Results for films that contain cobalt: maximum atomic spin moment, mean nearest-neighbour distance and work function

Here the calculated maximum atomic spin moment, mean nearest-neighbour distance and work function are shown for 8 films that contain cobalt. The values come from optB88-vdW calculations carried out in SIESTA.

```
crystal         crystal structure                    film  max. spin moment of an atom (μB)  mean nearest-neighbour distance (Å)  work function (eV)
Co10B3P2(101)                   –   8 Å, P at the surface                             1.111                               2.1016                 4.9
CoNiCu(010)                  Imm2                   8.8 Å                             1.798                               2.4473                 4.7
Co2B(101)                       –   8 Å, B at the surface                             1.167                               2.0871                 4.7
Co10B3C2(101)                   –   8 Å, C at the surface                             1.119                               2.0260                 4.5
CoNi(10-10)                  R-3m                   4.9 Å                             1.879                               2.4011                 4.4
TiCoCu(001)                     –  9 Å, Co at the surface                             0.622                               2.3883                 4.1
Co3W2Si4(111)                   –   9 Å, W at the surface                             0.379                               2.3251                 4.0
Fe2Co3Si4(111)                  –  9 Å, Fe at the surface                             2.812                               2.2942                 3.7
```

In this table, the mean nearest-neighbour distance and the work function show no clear relation to each other.